## Calculated volume per atom, bulk modulus and shear modulus for crystals that contain carbon

The table below lists the volume per atom, bulk modulus and shear modulus of 8 crystals that contain carbon, as calculated with MACE-MPA-0 in MACE. The column with the mean atomic mass requires no calculation, since it is determined by the formula alone.

```
crystal            volume per atom (Å³)  bulk modulus (GPa)  shear modulus (GPa)  mean atomic mass (u)
TiNbC2 (P-3m1)                   11.286                 259               115.91                  41.2
Si3Sn2C5 (Cm)                    12.609                 178               106.90                  38.2
CaCdC2O6 (P2_1/c)                12.674                  75                27.62                  27.3
V4GeSnC4 (Imm2)                  14.043                 127                20.59                  44.3
TiNbAlC (P-6m2)                  14.356                 151                91.51                  44.9
W4GeC3 (P-43m)                   15.490                 107                10.47                 105.5
Zr4Al2CO (P-31m)                 16.848                 123                66.96                  55.9
GeSn2C (R3m)                     22.234                  73                24.99                  80.5
```

As the volume per atom increases, the mean atomic mass mostly increases too. CaCdC2O6 and TiNbC2 form an exception: with volume per atom values of 12.674 Å³ and 11.286 Å³, the mean atomic mass of CaCdC2O6 (27.3 u) is lower than that of TiNbC2 (41.2 u). The 3 crystals that contain germanium have a mean volume per atom of 17.256 Å³, while the others have one of 13.555 Å³. Of the crystals listed, GeSn2C has the largest volume per atom, 22.234 Å³, and TiNbC2 the smallest, 11.286 Å³.